The values in the table were not taken from experiment but calculated with PBE in VASP: they gave the net spin moment per atom outside the frozen 4f shells and volume per atom of 10 crystals of four elements. Unlike the other columns, the mean atomic mass was not calculated but taken from the chemical formula.

```
crystal        structure  mean atomic mass (u)  net moment per atom, without frozen 4f (μB)  volume per atom (Å³)
Pr2Ga2Fe15C3        R-3m                 58.86                                        1.379                  12.8
Tb2Zr2Co3P8        P-4m2                 61.66                                        0.021                  16.1
Dy3Al3Co9Si2       P-62m                 67.94                                        0.038                  14.0
Dy5Fe2Rh12C10       Fmmm                 78.59                                        0.000                  12.8
Dy2MnZn3Cu6         P2/m                 79.78                                        0.281                  15.8
Dy2Ga9FeCo2         Cmcm                 80.44                                        0.074                  15.9
TmMn6Ge2Sn4       P6/mmm                 86.05                                        0.974                  16.5
Ho3GaCo3Ge8        Pm-3m                 88.16                                        0.000                  17.0
PrV4Al4Ir4        I4/mmm                 93.96                                        0.000                  16.1
Tm2Mn3Zn3Sn3        Amm2                 95.90                                        0.000                  20.2
```

The table showed a tendency for the mean atomic mass to be higher in crystals whose volume per atom was larger. One exception was Tb2Zr2Co3P8. Its volume per atom of 16.1 Å³ was larger than the 15.8 Å³ of Dy2MnZn3Cu6, but its mean atomic mass of 61.66 u was lower than the 79.78 u of Dy2MnZn3Cu6. Nearly equal volumes per atom did not mean similar mean atomic masses: Tb2Zr2Co3P8 and Dy2Ga9FeCo2, at 16.1 Å³ and 15.9 Å³, had mean atomic masses of 61.66 u and 80.44 u.